The table below covers 13 crystals that contain aluminium. The volume per atom, density, elastic constant C33 and formation energy in it were calculated with PET-OMat-S, using UPET 0.3.1.

| crystal | structure | volume per atom (Å³) | density (g/cm³) | C33 (GPa) | formation energy (eV/atom) |
|---|---|---|---|---|---|
| Al5P2N3 | R-3m | 11.166 | 3.55 | 358.4 | -0.6029 |
| Al7Co2Cu3Ru2 | P4mm | 12.906 | 6.43 | 204.4 | -0.4479 |
| AlNiPt | I4mm | 13.214 | 11.76 | 203.3 | -0.6405 |
| Al2Cu2Pt | R3m | 14.043 | 8.90 | 250.3 | -0.2627 |
| MnAl2Pt4Ir | R-3m | 15.045 | 14.92 | 201.9 | -0.5197 |
| ZnAl3Pt12 | P4/mmm | 15.055 | 17.15 | 267.9 | -0.6053 |
| AlPd6BBi | P-6 | 15.354 | 10.64 | 175.8 | -0.3817 |
| Al6Pt3Ir | P3m1 | 16.152 | 9.66 | 268.8 | -0.9533 |
| TaNbAl10 | P312 | 16.306 | 4.61 | 212.8 | -0.1951 |
| Al6CoCuMo | I4mm | 16.604 | 4.23 | 140.8 | -0.0495 |
| RbAlCuN2 | P-4m2 | 17.002 | 3.99 | 87.9 | -0.1718 |
| HfAl | P4/mmm | 18.796 | 9.08 | 163.2 | -0.3523 |
| Al4Sb2PN | R3m | 22.102 | 3.72 | 144.5 | -0.1680 |

The elastic constant C33 spans from 87.9 GPa for RbAlCuN2 up to 358.4 GPa for Al5P2N3. If you sort by formation energy, the elastic constant C33 mostly goes down, so a higher formation energy tends to come with a lower elastic constant C33. Against the trend, Al2Cu2Pt has a higher formation energy than MnAl2Pt4Ir, -0.2627 eV/atom against -0.5197 eV/atom, and an elastic constant C33 that is higher, 250.3 GPa against 201.9 GPa.